This table covers 10 crystals of space group C2/c. Its columns hold the band gap on the k-point mesh, formation energy and volume per atom, which we obtain from PBE+U calculations in VASP. Gaps under 0.1 eV are given as zero. The mean atomic mass is listed for reference. It was not computed. It is fixed by the formula.

| crystal | gap on the k-point mesh (eV) | formation energy (eV/atom) | mean atomic mass (u) | volume per atom (Å³) |
|---|---|---|---|---|
| Li2MnSi2O6 | 3.4 | -2.815 | 20 | 12.4 |
| CaVF5 | 2.5 | -3.689 | 27 | 15.2 |
| SrVF5 | 2.5 | -3.691 | 33 | 16.8 |
| Li2VF5 | 2.5 | -3.230 | 20 | 11.1 |
| MgVF5 | 2.4 | -3.467 | 24 | 12.9 |
| CoTeO2F2 | 2.2 | -1.923 | 43 | 13.0 |
| Ba3CrPtO6 | 2.0 | -2.393 | 69 | 16.2 |
| NdVPb2O6 | 1.3 | -2.325 | 71 | 14.6 |
| LiNi2PbF9 | 0.1 | -2.303 | 39 | 12.5 |
| Li3Eu2NbC4 | 0.0 | 0.016 | 47 | 14.9 |

- Now compare mean atomic mass and band gap on the k-point mesh. Crystals with a higher mean atomic mass mostly have a smaller band gap on the k-point mesh. This is a tendency, not a strict rule.
- The trend does not hold for every pair. Compare SrVF5 with MgVF5. The mean atomic mass of SrVF5 is 33 u, that of MgVF5 is 24 u. But the band gap on the k-point mesh of SrVF5 is larger, at 2.5 eV against 2.4 eV.
- We see the same kind of exception for Ba3CrPtO6 and LiNi2PbF9. The mean atomic mass is higher for Ba3CrPtO6 (69 u) than for LiNi2PbF9 (39 u). The band gap on the k-point mesh does not follow. It is larger for Ba3CrPtO6 (2.0 eV) than for LiNi2PbF9 (0.1 eV).

Not all of these crystals may be possible to make. Calculations of this kind do not show it, and some exist only on paper.